### Crystals that contain aluminium: mean nearest-neighbour distance, density and effective hole mass

Here we compare mean nearest-neighbour distance, density and effective hole mass for 11 crystals that contain aluminium. The values come from calculations with PBE, run in GPAW.

```
crystal      structure  mean nearest-neighbour distance (Å)  density (g/cm³)  hole mass (mₑ)
HfAl2PbO6          R32                                1.992              8.3           1.338
ScAl2InN4         P4mm                                2.028              5.3           0.559
AlBSbAs           P3m1                                2.255              4.6           0.231
AlGaCu2S4          I-4                                2.303              3.8           0.526
AlInBAs2P       C222_1                                2.311              4.4           0.182
Al2GaP3          I-4m2                                2.387              2.8           0.295
GaAlAs2            R3m                                2.487              4.3           0.149
AlAuAsI            R3m                                2.514              6.2           0.243
Al2InAs3         I-4m2                                2.520              4.3           0.145
Al2GaSbAs2       I-4m2                                2.535              4.2           0.135
AlGaSbAs    I2_12_12_1                                2.547              4.6           0.109
```

- Effective hole mass spans from 0.109 mₑ for AlGaSbAs to 1.338 mₑ for HfAl2PbO6. So HfAl2PbO6 has the largest effective hole mass and AlGaSbAs the smallest effective hole mass.
- Crystals with a larger effective hole mass mostly have a smaller mean nearest-neighbour distance. The trend is not strict.
- Al2GaP3 goes against this. Its effective hole mass is larger than that of AlBSbAs, 0.295 mₑ against 0.231 mₑ. Yet its mean nearest-neighbour distance is larger: 2.387 Å against 2.255 Å.

These results say nothing about whether the crystals can all be made. Some are known only on paper.